The 15 point defects in crystals that contain selenium in this table are compared by change in volume per atom and distance to the site's neighbours. The calculations used r2SCAN+D3(BJ) and were run in VASP.

```
crystal       crystal structure                      defect  change in volume (%)  mean distance to neighbours (Å)
Bi4Se3                     R-3m  Sn-doped, cell of 28 atoms                  −0.5                             2.99
WMoTe3Se                     Pm                    16.7% Bi                  −0.2                             2.88
ZrSeS                    P6_3mc  Sb-doped, cell of 24 atoms                   1.2                             2.86
Hf2TeSeS2                    Pm   Y-doped, cell of 24 atoms                   1.9                             2.84
Mo2TeSe3                   P3m1  In-doped, cell of 24 atoms                   2.6                             2.80
Se                       P3_221                    11.1% Bi                   0.3                             2.76
ZrSnSe4                   P-3m1  In-doped, cell of 24 atoms                  −0.1                             2.74
Sn2Se3S                   P-3m1                      25% Nb                  −4.1                             2.64
SnSeS                      P3m1   P-doped, cell of 36 atoms                  −0.4                             2.61
Sn3Se4S2                  P-3m1   P-doped, cell of 36 atoms                  −0.8                             2.59
Mo4Se5S3                   P3m1   V-doped, cell of 36 atoms                  −0.6                             2.42
W4Se3S5                      Pm                     12.5% V                  −0.7                             2.40
Ga8Se5S3                   P3m1                    4.17% Si                  −0.9                             2.37
TaWSe2S2                   P3m1                       25% P                  −3.3                             2.29
ZrHfSn2Se4S4               C2/m                     8.33% N                  −1.8                             2.09
```

- The change in volume per atom is largest for In-doped Mo2TeSe3 (2.6 %) and smallest for Sn2Se3S with 25% Nb (−4.1 %).
- As a rule, a larger distance to the site's neighbours goes with a larger change in volume per atom, though not in every case.
- Sn-doped Bi4Se3 and In-doped Mo2TeSe3 run against this tendency. Although the distance to the site's neighbours of Sn-doped Bi4Se3 is larger, 2.99 Å as against 2.80 Å, its change in volume per atom (−0.5 %) is smaller than that of In-doped Mo2TeSe3 (2.6 %).